Here we have 9 crystals of space group Cm, and the table gives their volume per atom and formation energy as we calculate them with r2SCAN+rVV10 in VASP 6.6.1. Unlike the other columns, the mean atomic mass follows from the formula rather than from the calculations.

```
crystal     volume per atom (Å³)  mean atomic mass (u)  formation energy (eV/atom)
Sn8TeO7                     22.5                    74                       -1.15
Sn8TeSe7                    28.0                   102                       -0.44
VMo3Te4Se4                  23.1                    97                       -0.51
GaInSe2                     25.4                    86                       -0.60
TiSn2Se2S4                  23.1                    63                       -0.81
GaBi2SbTe6                  33.0                   138                       -0.20
HfTiSe2S2                   22.3                    75                       -1.56
Ge3Sn5O8                    16.4                    59                       -1.24
NbWS4                       18.7                    67                       -1.12
```

The formation energy runs from -1.56 eV/atom for HfTiSe2S2 up to -0.20 eV/atom for GaBi2SbTe6. If we compare any two crystals, the one with the larger volume per atom most often has the higher formation energy as well.

Take Sn8TeO7 and NbWS4. The volume per atom of Sn8TeO7 is larger, 22.5 Å³ against 18.7 Å³, but its formation energy, -1.15 eV/atom, is lower than that of NbWS4, -1.12 eV/atom. Group the 4 crystals that contain tellurium together, and their mean formation energy comes to -0.57 eV/atom. The rest come to -1.07 eV/atom.